**Table of maximum gap near the Fermi level, maximum shift of a host atom, outward shift of the neighbours and defect formation energy for point defects in crystals that contain gallium**

The table below collects the maximum gap near the Fermi level, maximum shift of a host atom, outward shift of the neighbours and defect formation energy for 14 point defects in crystals that contain gallium. Every value comes from a PBEsol calculation carried out in VASP 6.6.1.

```
crystal,crystal structure,defect,max. gap near the Fermi level (eV),max. shift of a host atom (Å),mean outward shift of neighbours (Å),defect formation energy (eV)
ScAlGa2O6,Cm,"Sc-on-Ga antisite (site 2 of 2), cell of 30 atoms",3.54,0.17,0.06,-3.930
GaAlN2,P3m1,"Ga-on-Al antisite, −2% biaxial strain in the (0001) plane, cell of 36 atoms",2.85,0.06,0.05,1.815
ZnAlGaO4,R3m,"Ga-on-Al antisite, cell of 28 atoms",1.76,0.06,0.05,2.489
Ga4SiSnO10,Amm2,"O vacancy (site 4 of 6), cell of 47 atoms",1.55,0.64,-0.04,4.674
GaInO3,P6_3/mmc,"In-on-Ga antisite, cell of 30 atoms",1.53,0.15,0.13,1.198
AlGa2P3,I-4m2,"Ga-on-Al antisite, cell of 30 atoms",1.48,0.01,-0.01,0.328
Al2Ga3P5,R3m,"Al-on-Ga antisite (site 1 of 3), cell of 30 atoms",1.38,0.01,0.01,-0.328
Al2GaAs2P,P3m1,"Al-on-Ga antisite, cell of 24 atoms",1.19,0.01,0.00,-0.246
GaAlP2,P3m1,"P vacancy (next to 3 Al and 1 Ga), cell of 35 atoms",0.77,0.20,-0.20,3.858
Ga4As3P,Cm,"P-on-As antisite (site 3 of 3), cell of 32 atoms",0.73,0.08,-0.06,-0.165
AlGaIn4As2P4,C222,"As-on-P antisite, cell of 24 atoms",0.60,0.06,0.06,0.113
Ga2In2AsP3,Pmm2,"As-on-P antisite (site 2 of 2), cell of 32 atoms",0.52,0.07,0.06,0.138
YSc4GaN6,P2/m,"N vacancy (site 4 of 4), cell of 23 atoms",0.44,0.16,0.07,3.859
GaBP2,R3m,"P-on-Ga antisite, cell of 28 atoms",0.27,0.21,0.03,1.294
```

- Of all entries, the Sc-on-Ga antisite in ScAlGa2O6 has the largest maximum gap near the Fermi level, at 3.54 eV, while the P-on-Ga antisite in GaBP2 has the smallest maximum gap near the Fermi level, at 0.27 eV.
- There is no evident connection between the maximum shift of a host atom and the maximum gap near the Fermi level of the crystals listed here.
- The mean maximum gap near the Fermi level is 0.87 eV among the 8 crystals that contain phosphorus and 1.95 eV among the rest.

All defects are neutral, and their energies refer to atoms exchanged with the pure elements.